For 11 point defects in crystals that contain silicon, the table lists the change in volume per atom, substitution energy, density of states near the Fermi level and distance to the site's neighbours as computed with PBEsol. I ran all calculations in the unnamed plane-wave code.

| crystal | crystal structure | defect | change in volume (%) | substitution energy (eV) | DOS within 0.4 eV of the Fermi level (states/eV per atom) | mean distance to neighbours (Å) |
|---|---|---|---|---|---|---|
| WMoSi2Ge2 | Amm2 | Mn-doped, cell of 36 atoms | -0.9 | 0.47 | 0.223 | 2.6155 |
| VSiC2 | P3m1 | P-doped, cell of 48 atoms | -0.4 | 0.51 | 0.374 | 1.8273 |
| Ti3PtSi4 | Pm | Mo-doped, cell of 32 atoms | -0.4 | 0.97 | 0.607 | 2.5747 |
| Sc5Si3 | P6_3/mcm | Hf-doped, cell of 48 atoms | -0.2 | 0.17 | 0.709 | 2.8055 |
| Ta5Si3 | I4/mcm | Al-doped, cell of 32 atoms | 0.6 | 0.83 | 0.337 | 2.7821 |
| Si3Ge3SnC | Pmm2 | B-doped, cell of 32 atoms | 1.0 | -0.96 | 0.155 | 2.0793 |
| BaPtSi3 | I4mm | Ag-doped, cell of 25 atoms | 1.2 | 1.99 | 0.318 | 2.5943 |
| CoSi2 | fluorite | Re-doped, cell of 24 atoms | 1.4 | 0.97 | 0.318 | 2.2981 |
| Si5Ge6Pb | P3m1 | Bi-doped, cell of 36 atoms | 1.8 | 0.99 | 0.276 | 2.8586 |
| UOs2Si2 | I4/mmm | Bi-doped, cell of 40 atoms | 2.1 | 3.77 | 1.240 | 2.6309 |
| NiSi2 | fluorite | Pb-doped, cell of 48 atoms | 5.0 | 6.20 | 0.375 | 2.7021 |

At the upper end of the change in volume per atom values lies Pb-doped NiSi2 with 5.0 %. At the lower end lies Mn-doped WMoSi2Ge2 with -0.9 %. In general, the change in volume per atom is larger where the substitution energy is higher, although the trend is not strict. Compare Mo-doped Ti3PtSi4 and B-doped Si3Ge3SnC. The substitution energy of Mo-doped Ti3PtSi4 is higher (0.97 eV against -0.96 eV), but its change in volume per atom is smaller (-0.4 % against 1.0 %), contrary to the tendency. Here the defects carry no charge, and atoms removed or added are exchanged with the pure elements.